This table contains calculated values of volume per atom and maximum zone-centre phonon frequency without LO shift for 10 crystals that contain chromium. All calculations were done in MACE 0.3.16 using MACE-MPA-0.

| crystal | structure | volume per atom (Å³) | max. phonon at Γ, no LO shift (cm⁻¹) |
|---|---|---|---|
| Mn3Cr3Bi2 | P-6m2 | 16.651 | 195 |
| CrCoCl2F2 | Cmmm | 16.453 | 361 |
| CrAlFeSb | P2_1 | 15.232 | 291 |
| CrAl3 | Cu3Au type | 14.737 | 301 |
| Nb2CrSi6 | C222 | 13.851 | 423 |
| NbCr2Si6 | C222 | 12.951 | 419 |
| CrFeO3 | R32 | 10.505 | 449 |
| TaCrWN3 | P-6 | 10.190 | 585 |
| Nb4VCr2N7 | C2/m | 10.190 | 513 |
| HfTi2CrN4 | Pmmm | 9.838 | 498 |

Of all crystals in the table, TaCrWN3 has the highest maximum zone-centre phonon frequency without LO shift, at 585 cm⁻¹. Mn3Cr3Bi2 has the lowest, at 195 cm⁻¹. A larger volume per atom usually goes together with a lower maximum zone-centre phonon frequency without LO shift in this table. TaCrWN3 has a larger volume per atom than HfTi2CrN4 (10.190 Å³ against 9.838 Å³), but its maximum zone-centre phonon frequency without LO shift is higher (585 cm⁻¹ against 498 cm⁻¹).